### Table of density and volume per atom for crystals of three elements

I ran PBE calculations in the unnamed plane-wave code for 7 crystals of three elements, and the table gives the density and volume per atom that came out of them.

| crystal | structure | density (g/cm³) | volume per atom (Å³) |
|---|---|---|---|
| Ca3BiP | P-6m2 | 3.3 | 36.8 |
| Y4Sb2Se3 | P-43m | 4.2 | 36.6 |
| GaCuTe2 | I-42d | 5.7 | 28.3 |
| Na2SnCl6 | Fm-3m | 2.5 | 27.8 |
| MoSO | P4/nmm | 5.2 | 15.5 |
| ReMoO6 | P4mm | 5.7 | 13.8 |
| GaInN2 | P4/nmm | 7.6 | 11.5 |

As a tendency, the density falls as the volume per atom rises in this table. The tendency does not hold for Y4Sb2Se3 and Na2SnCl6. The volume per atom of Y4Sb2Se3 is 36.6 Å³ and that of Na2SnCl6 is 27.8 Å³, but the density of Y4Sb2Se3, 4.2 g/cm³, is higher than the 2.5 g/cm³ of Na2SnCl6. Y4Sb2Se3 is the denser of the two although it has the larger volume per atom. The reason is that its atoms are heavier on average, 92.9 u against 41.9 u for Na2SnCl6. In volume per atom, GaCuTe2 and Na2SnCl6 are nearly twins (28.3 Å³ and 27.8 Å³). In density they are not, with 5.7 g/cm³ for GaCuTe2 and 2.5 g/cm³ for Na2SnCl6.